We calculate band gaps for 7 crystals of space group C2/c with GLLB-SC, running GPAW 26.7.0, and list the results below. The structures come from an earlier relaxation with PBE, a different method from the one used here. The mean atomic mass follows from the formula of each crystal and is no output of the calculations.

\begin{tabular}{lrr}
\hline
crystal & mean atomic mass (u) & band gap (eV) \\
\hline
BaS2 & 67.2 & 3.0 \\
Ca3In2N4 & 45.1 & 2.1 \\
Ca3Ga2N4 & 35.1 & 3.6 \\
Li6Hf2O7 & 34.0 & 7.8 \\
Ca3Al2N4 & 25.6 & 5.1 \\
MgH2SeO5 & 20.6 & 6.4 \\
MgSiO3 & 20.1 & 8.2 \\
\hline
\end{tabular}

- The mean atomic mass and the band gap tend to move in opposite directions: a higher mean atomic mass usually comes with a smaller band gap.
- BaS2 and Ca3In2N4 do not fit the tendency. With the higher mean atomic mass (67.2 u against 45.1 u), BaS2 still has the larger band gap (3.0 eV against 2.1 eV).
- MgSiO3 has the largest band gap in the table, at 8.2 eV, and Ca3In2N4 the smallest, at 2.1 eV.
- We follow one element down its group while the rest stays fixed: Ca3Al2N4 5.1 eV, Ca3Ga2N4 3.6 eV, Ca3In2N4 2.1 eV. The band gap drops at every step.
- We split the table: 3 crystals contain oxygen and average 7.5 eV for the band gap, the remaining ones 3.5 eV.